## Computed mean nearest-neighbour distance, surface energy and work function of films with (010) faces

For 7 films with (010) faces, PBE calculations in VASP 6.6.1 yield the mean nearest-neighbour distance, surface energy and work function shown in the table.

| crystal | crystal structure | film | mean nearest-neighbour distance (Å) | surface energy (J/m²) | work function (eV) |
|---|---|---|---|---|---|
| CaLa5(010) | C2/m | 3.8 Å | 3.48 | 0.835 | 2.881 |
| GaInSb2(010) | Cm | 5.8 Å | 2.94 | 0.160 | 4.356 |
| ZrTe(010) | Pnma | 3.8 Å | 2.93 | 0.713 | 3.807 |
| TaNbSb2(010) | Imm2 | 5.6 Å | 2.82 | 1.536 | 4.175 |
| TiAlAs(010) | Fdd2 | 6.7 Å | 2.62 | 1.496 | 3.938 |
| ZrP2(010) | Pnma | 7.0 Å | 2.45 | 1.362 | 4.463 |
| ScCoSi(010) | Pnma | 4.0 Å | 2.32 | 1.922 | 3.425 |

- ScCoSi(010) has the highest surface energy in the table, at 1.922 J/m², and GaInSb2(010) the lowest, at 0.160 J/m².
- The surface energy and the mean nearest-neighbour distance mostly move in opposite directions across the table.
- The trend fails for TaNbSb2(010) against ZrP2(010): TaNbSb2(010) leads in surface energy (1.536 J/m² against 1.362 J/m²), but its mean nearest-neighbour distance is larger (2.82 Å against 2.45 Å).